# Calculated maximum zone-centre phonon frequency without LO shift, band gap and mean nearest-neighbour distance for crystals of space group P-43m that contain sulfur

I ran PBEsol calculations in VASP for 9 crystals of space group P-43m that contain sulfur and collected their maximum zone-centre phonon frequency without LO shift, band gap and mean nearest-neighbour distance in the table below.

| crystal | max. phonon at Γ, no LO shift (cm⁻¹) | band gap (eV) | mean nearest-neighbour distance (Å) |
|---|---|---|---|
| Zn4Te3S | 261 | 1.02 | 2.4707 |
| Cd4Se3S | 260 | 0.59 | 2.5770 |
| Cd4SeS3 | 277 | 0.84 | 2.5434 |
| Rb4MoS4 | 367 | 0.24 | 2.7524 |
| Zr3HfS8 | 381 | 0.86 | 2.5202 |
| Cd4TeS3 | 265 | 0.63 | 2.5756 |
| Na3TaS4 | 428 | 3.24 | 2.4817 |
| Mg3ZnS4 | 342 | 2.86 | 2.3805 |
| NbCu3S4 | 433 | 1.65 | 2.3158 |

The band gap ranges from 0.24 eV for Rb4MoS4 to 3.24 eV for Na3TaS4. Crystals with a larger mean nearest-neighbour distance tend to have a smaller band gap, though not in every case. Not every crystal fits. Compared with NbCu3S4, Na3TaS4 has a larger mean nearest-neighbour distance (2.4817 Å versus 2.3158 Å) but a larger band gap (3.24 eV versus 1.65 eV). Crystals that contain cadmium (3 of them) average 0.69 eV in band gap, while the remaining ones average 1.65 eV. Zn4Te3S and Na3TaS4 have nearly the same mean nearest-neighbour distance (2.4707 Å and 2.4817 Å) but clearly different band gaps (1.02 eV and 3.24 eV).